# Mean nearest-neighbour distance, longitudinal speed of sound and Poisson's ratio of crystals that contain mercury

Calculations with SevenNet-l3i5 in SevenNet gave the mean nearest-neighbour distance, longitudinal speed of sound and Poisson's ratio of 14 crystals that contain mercury, which are collected in the table.

```
crystal,mean nearest-neighbour distance (Å),longitudinal speed of sound (km/s),Poisson's ratio
MgZnCd2Hg2O6 (Cm),2.10,4.168,0.397
GaCuHg2S4 (Ama2),2.39,3.787,0.352
MgHgS2 (R3m),2.51,3.766,0.355
MgHgS2 (P-4m2),2.51,3.716,0.354
MgHg2S3 (P3m1),2.53,3.485,0.360
Cs2HgPbF6 (P4/mmm),2.54,3.386,0.338
Cu2HgSiTe4 (Pmn2_1),2.61,3.275,0.330
Hg2SeS (P3m1),2.64,2.895,0.375
CuAgHgI4 (P222),2.70,1.936,0.302
CdHg4Se5 (Imm2),2.71,2.922,0.367
Hg4TeSe3 (P3m1),2.74,2.667,0.374
ZnCdHg2Te4 (I-42m),2.76,2.882,0.332
MgZnHg3Te5 (Cm),2.78,2.907,0.334
Hg4Te2SeS (P4/mmm),2.89,2.719,0.373
```

The longitudinal speed of sound ranges from 1.936 km/s for CuAgHgI4 to 4.168 km/s for MgZnCd2Hg2O6. In general, the longitudinal speed of sound is lower where the mean nearest-neighbour distance is larger. MgZnHg3Te5 and CuAgHgI4 do not follow the tendency. The mean nearest-neighbour distance is 2.78 Å for MgZnHg3Te5 and 2.70 Å for CuAgHgI4, so larger for MgZnHg3Te5, while the longitudinal speed of sound of MgZnHg3Te5 (2.907 km/s) is higher than that of CuAgHgI4 (1.936 km/s). The mean nearest-neighbour distance of CuAgHgI4 is 2.70 Å and that of CdHg4Se5 is 2.71 Å, almost equal. Their longitudinal speed of sound, however, differs clearly: 1.936 km/s against 2.922 km/s. Averaged over the 5 crystals that contain magnesium, the longitudinal speed of sound is 3.608 km/s, against 2.941 km/s for the remaining crystals.